Calculated substitution energy, maximum gap near the Fermi level and change in volume per atom of phosphorus-doped crystals

For 10 phosphorus-doped crystals, the substitution energy, maximum gap near the Fermi level and change in volume per atom were calculated with PBE using VASP. The results are tabulated below.

```
crystal  crystal structure                                                               defect  substitution energy (eV)  max. gap near the Fermi level (eV)  change in volume (%)
AlSb           zinc blende                                            P-doped, cell of 32 atoms                      −0.6                                 1.1                −2.299
Cu3AsS4             Pmn2_1                                            P-doped, cell of 32 atoms                      −0.6                                 0.5                −1.364
Au2S                 Pn-3m                                            P-doped, cell of 24 atoms                       1.1                                 2.0                 0.407
Cd2TeSe               P3m1                                            P-doped, cell of 36 atoms                       1.4                                 0.2                −2.016
CdTe           zinc blende                                            P-doped, cell of 32 atoms                       1.5                                 0.6                −2.248
SiC                 P6_3mc  P-doped, +1.2% biaxial strain in the (0001) plane, cell of 32 atoms                       2.0                                 1.8                −0.510
Cd2SeS                 R3m                                            P-doped, cell of 28 atoms                       2.1                                 0.6                −0.945
TaNbO5                  Pm                                            P-doped, cell of 28 atoms                       5.7                                 0.7                 1.987
C                  diamond                                            P-doped, cell of 54 atoms                       6.3                                 3.7                 2.808
MgO                   R-3m   P-doped, −2.4% biaxial strain in the (111) plane, cell of 32 atoms                      10.2                                 3.0                 3.798
```

The maximum gap near the Fermi level was largest for P-doped C, with 3.7 eV, and smallest for P-doped Cd2TeSe, with 0.2 eV. Crystals with a larger maximum gap near the Fermi level mostly had a larger change in volume per atom as well.

An exception appeared between P-doped AlSb and P-doped Cu3AsS4. The maximum gap near the Fermi level was 1.1 eV for P-doped AlSb and 0.5 eV for P-doped Cu3AsS4, but the change in volume per atom was −2.299 % and −1.364 %, so the change in volume per atom of P-doped AlSb was smaller. The mean maximum gap near the Fermi level was 0.5 eV for the 3 crystals that contain cadmium and 1.8 eV for all other entries.